Runs in VASP with rev-vdW-DF2 gave the mean nearest-neighbour distance, formation energy and band gap of the 6 crystals of space group R-3c listed in the table.

```
crystal,mean nearest-neighbour distance (Å),formation energy (eV/atom),band gap (eV)
AlB2N3,1.520,-1.145,2.88
B2O3,1.375,-2.488,4.58
B2SbN3,1.594,-0.256,0.00
CO2,1.174,-1.373,6.43
InB2N3,1.568,-0.611,2.07
ScB2N3,1.557,-1.151,0.57
```

CO2 came out with the largest band gap (6.43 eV), while B2SbN3 had the smallest band gap (0.00 eV). In most cases, a crystal with a larger mean nearest-neighbour distance showed a smaller band gap. InB2N3 and ScB2N3 were one exception. Although InB2N3 had the larger mean nearest-neighbour distance (1.568 Å, against 1.557 Å for ScB2N3), its band gap of 2.07 eV was larger than the 0.57 eV of ScB2N3.